Computed bulk modulus, band gap and maximum zone-centre phonon frequency without LO shift for crystals that contain indium

For 6 crystals that contain indium, the table gives the bulk modulus, band gap and maximum zone-centre phonon frequency without LO shift. These are calculated values, obtained with PBE in GPAW.

| crystal | structure | bulk modulus (GPa) | band gap (eV) | max. phonon at Γ, no LO shift (cm⁻¹) |
|---|---|---|---|---|
| AlInO3 | R-3c | 181.46 | 2.027 | 681.2 |
| ScGaInN3 | P3m1 | 191.36 | 1.503 | 607.4 |
| AlInS3 | P6_3/mmc | 78.23 | 0.960 | 432.5 |
| BaNaIn3P4 | P-43m | 40.82 | 0.000 | 348.9 |
| GaIn2Sb2As | P3m1 | 43.46 | 0.000 | 232.9 |
| GaInBiAs | R3m | 41.95 | 0.000 | 225.7 |

There is a tendency for the maximum zone-centre phonon frequency without LO shift and the band gap to rise together, so a higher maximum zone-centre phonon frequency without LO shift usually comes with a larger band gap.

Whether all of these crystals can actually be made is not something these calculations tell us. Some exist only on paper.